The table below collects the lattice parameter a and formation energy of 11 crystals of space group R3, all of which were calculated at the AM05 level with SIESTA 5.4.2.

```
crystal	a (Å)	formation energy (eV/atom)
LuAl2InO6	5.21	-2.769
NaLiTaNbO6	5.36	-2.619
NaLiNb2O6	5.37	-2.548
Li2HfMoO6	5.24	-2.492
AlGaIn2O6	5.21	-1.966
AlIn3O6	5.38	-1.885
Li2BiPO6	5.13	-1.582
ZnCdSn2O6	5.45	-1.429
Na2TaNbS6	6.44	-1.096
NaLiTaNbS6	6.33	-1.093
Ga2InN3	5.75	-0.433
```

In most of these crystals a larger lattice parameter a is matched by a higher formation energy, although this holds as a tendency rather than a rule. One pair that goes against it is NaLiTaNbO6 and Li2BiPO6. Although NaLiTaNbO6 has the larger lattice parameter a, 5.36 Å compared with 5.13 Å, its formation energy of -2.619 eV/atom is lower than the -1.582 eV/atom of Li2BiPO6. The comparison of NaLiNb2O6 with AlGaIn2O6 also breaks the pattern: with 5.37 Å against 5.21 Å, NaLiNb2O6 has the larger lattice parameter a of the two, while its formation energy (-2.548 eV/atom) is lower than that of AlGaIn2O6 (-1.966 eV/atom). For the 8 crystals that contain oxygen, the mean formation energy comes to -2.161 eV/atom, and for the remaining crystals to -0.874 eV/atom. At one end of the range of formation energies stands Ga2InN3 with -0.433 eV/atom, at the other LuAl2InO6 with -2.769 eV/atom.